The table lists the volume per atom and density of 14 crystals that contain iodine, calculated with PBE in the unnamed code. No calculation is required for the mean atomic mass, which is fixed by the formula.

```
crystal                    volume per atom (Å³)  mean atomic mass (u)  density (g/cm³)
SrGaI3 (cubic perovskite)                  41.0                   108              4.4
NaI (rock salt)                            34.8                    75              3.6
Ge3I (Amm2)                                29.1                    86              4.9
KI (NiAs type)                             46.4                    83              3.0
Au2I3 (P-3m1)                              33.2                   155              7.7
KI (P-3m1)                                 46.6                    83              3.0
KI2 (P6/mmm)                               45.9                    98              3.5
AsI (CsCl type)                            26.0                   101              6.4
Fe3I (Cu3Au type)                          15.1                    74              8.1
MgI2 (P4/mmm)                              42.8                    93              3.6
CsSnI3 (cubic perovskite)                  49.3                   126              4.3
Mg2I (P4/mmm)                              46.4                    59              2.1
Cd3I (P4/mmm)                              29.9                   116              6.4
Ge5I3 (P6/mmm)                             56.5                    93              2.7
```

At the upper end of the range of volume per atom lies Ge5I3 with 56.5 Å³. At the lower end lies Fe3I with 15.1 Å³. Crystals with a higher density tend to have a smaller volume per atom.

An exception to this tendency is CsSnI3: its density is higher than that of KI2 (4.3 g/cm³ against 3.5 g/cm³), yet its volume per atom is larger (49.3 Å³ against 45.9 Å³). The higher density of CsSnI3 compared with KI2 is explained by its mean atomic mass, 126 u against 98 u, which outweighs its larger volume per atom.